# Point defects in crystals that contain oxygen and their gap between filled and empty levels and outward shift of the neighbours

The following table gives gap between filled and empty levels and outward shift of the neighbours for 9 point defects in crystals that contain oxygen. Each value is a calculated one. The method is PBEsol, and the program is VASP 6.6.1.

| crystal | crystal structure | defect | gap between filled and empty levels (eV) | mean outward shift of neighbours (Å) |
|---|---|---|---|---|
| TaAlO4 | C2/m | Ta-on-Al antisite, cell of 36 atoms | 0.8 | 0.11 |
| GeSnO4 | P-42_1m | Ge vacancy, cell of 23 atoms | 0.0 | 0.09 |
| Na2Sb4O11 | R-3c | Na vacancy, cell of 33 atoms | 0.0 | 0.05 |
| GaInCu2O4 | P-3m1 | Ga-on-Cu antisite, cell of 32 atoms | 0.2 | 0.02 |
| WMoO6 | P4mm | W-on-Mo antisite, cell of 32 atoms | 0.2 | 0.01 |
| HfO2 | Pca2_1 | O vacancy (4-fold site), cell of 23 atoms | 1.3 | -0.01 |
| MgZn2O3 | P3m1 | Mg-on-Zn antisite (site 3 of 4), cell of 36 atoms | 1.4 | -0.01 |
| SiGeO4 | P-42_1m | Si-on-Ge antisite, cell of 24 atoms | 3.1 | -0.07 |
| MgZn4O5 | Cm | O vacancy (site 3 of 5), cell of 29 atoms | 2.1 | -0.22 |

In this table, the outward shift of the neighbours of the Ta-on-Al antisite in TaAlO4 is the largest, at 0.11 Å. That of the O vacancy in MgZn4O5 is the smallest, at -0.22 Å. The outward shift of the neighbours and the gap between filled and empty levels tend to move in opposite directions. A larger outward shift of the neighbours usually goes with a smaller gap between filled and empty levels. The Ta-on-Al antisite in TaAlO4 and the Na vacancy in Na2Sb4O11 go against this trend. The Ta-on-Al antisite in TaAlO4 has the larger outward shift of the neighbours of the two, 0.11 Å against 0.05 Å. Yet its gap between filled and empty levels is larger: 0.8 eV against 0.0 eV.